We calculated the density of states near the Fermi level, density and volume per atom for 17 crystals of two elements, using PBE in VASP 6.6.1, and collected the results in the table that follows. Keep in mind that the mean atomic mass is fixed by the formula and isn't calculated.

\begin{tabular}{lrrrrr}
\hline
crystal & structure & DOS within 0.2 eV of the Fermi level (states/eV per atom) & density (g/cm³) & volume per atom (Å³) & mean atomic mass (u) \\
\hline
AlPt2 & I4/mmm & 0.38 & 15.472 & 14.924 & 139.05 \\
NiPd & WC type & 2.04 & 10.230 & 13.401 & 82.56 \\
WSi2 & P6/mmm & 0.43 & 9.397 & 14.138 & 80.00 \\
Pd2Si & I4/mmm & 0.43 & 8.504 & 15.681 & 80.31 \\
Mo5As4 & I4/m & 0.47 & 8.392 & 17.136 & 86.60 \\
Eu2O3 & P-3m1 & 1.57 & 7.933 & 14.734 & 70.38 \\
HoTe & rock salt & 3.03 & 7.895 & 30.762 & 146.26 \\
GdZn3 & Pmmm & 0.82 & 7.314 & 20.058 & 88.35 \\
SiPb3 & P6\_3mc & 0.34 & 7.271 & 37.095 & 162.42 \\
InSn5 & F222 & 0.51 & 6.917 & 28.343 & 118.06 \\
Ti5Te4 & I4/m & 0.78 & 6.388 & 21.656 & 83.30 \\
GdY & R-3m & 1.82 & 6.302 & 32.429 & 123.08 \\
Al3Mo2 & I4/mmm & 0.53 & 5.846 & 15.501 & 54.57 \\
YC2 & P6/mmm & 0.46 & 5.804 & 10.770 & 37.64 \\
Zr3S4 & Cmmm & 0.50 & 4.844 & 19.682 & 57.42 \\
Li3Ga2 & R-3m & 0.19 & 3.494 & 15.232 & 32.05 \\
Si4C & C2/m & 0.30 & 2.855 & 14.466 & 24.87 \\
\hline
\end{tabular}

SiPb3 comes out with the largest volume per atom in the table, 37.095 Å³, while YC2 has the smallest, 10.770 Å³. The mean atomic mass and the volume per atom go the same way on the whole, in that the higher the one, the larger the other, as a rule rather than without fail. An exception is AlPt2: its mean atomic mass is higher than that of Ti5Te4 (139.05 u against 83.30 u), yet its volume per atom is smaller (14.924 Å³ against 21.656 Å³).